Calculated volume per atom and maximum atomic spin moment of crystals of three elements

The table lists the volume per atom and maximum atomic spin moment of 17 crystals of three elements, calculated with PBE in VASP 6.6.1. Unlike the other columns, the mean atomic mass requires no calculation, only the formula.

\begin{tabular}{lrrrr}
\hline
crystal & structure & volume per atom (Å³) & max. spin moment of an atom (μB) & mean atomic mass (u) \\
\hline
La2CoNi2 & Cmce & 19.00 & 0.00 & 90.8 \\
Be3CoO4 & Amm2 & 8.53 & 2.49 & 18.7 \\
Y2Fe5Co12 & R-3m & 12.88 & 2.56 & 61.3 \\
Zr4Mn2C & Fd-3m & 17.07 & 2.38 & 69.5 \\
Co2HgO3 & Cm & 14.32 & 2.65 & 61.1 \\
Mn2Ni3Au3 & P-4m2 & 14.27 & 3.87 & 109.6 \\
Ba2CoP3 & P2\_1/c & 24.27 & 0.00 & 71.1 \\
CeZnCu & Imm2 & 19.66 & 0.56 & 89.7 \\
FeRu2Si & Heusler & 12.86 & 2.93 & 71.5 \\
FePtSi & Fdd2 & 14.57 & 2.20 & 93.0 \\
FeNiB & Cm & 8.96 & 2.10 & 41.8 \\
Hf6Fe16Si7 & Fm-3m & 12.71 & 0.77 & 74.5 \\
CrMo2As & I222 & 14.78 & 1.48 & 79.7 \\
ZnCr2S4 & spinel & 18.04 & 2.89 & 42.5 \\
Cs6MnSb3 & P2\_1/m & 46.75 & 3.81 & 121.8 \\
KCo4Ge2 & I4/mcm & 15.41 & 1.34 & 60.0 \\
Hf6Mn16Si7 & Fm-3m & 13.38 & 1.79 & 74.0 \\
\hline
\end{tabular}

FeRu2Si and Hf6Fe16Si7 have nearly the same volume per atom, 12.86 Å³ and 12.71 Å³, but clearly different maximum atomic spin moments, 2.93 μB and 0.77 μB. No clear relation between volume per atom and maximum atomic spin moment is apparent in this table. The 4 crystals that contain manganese have a mean maximum atomic spin moment of 2.96 μB, against 1.69 μB for the others.

Volumes from PBE tend to be slightly larger than measured ones. Densities are correspondingly slightly too low.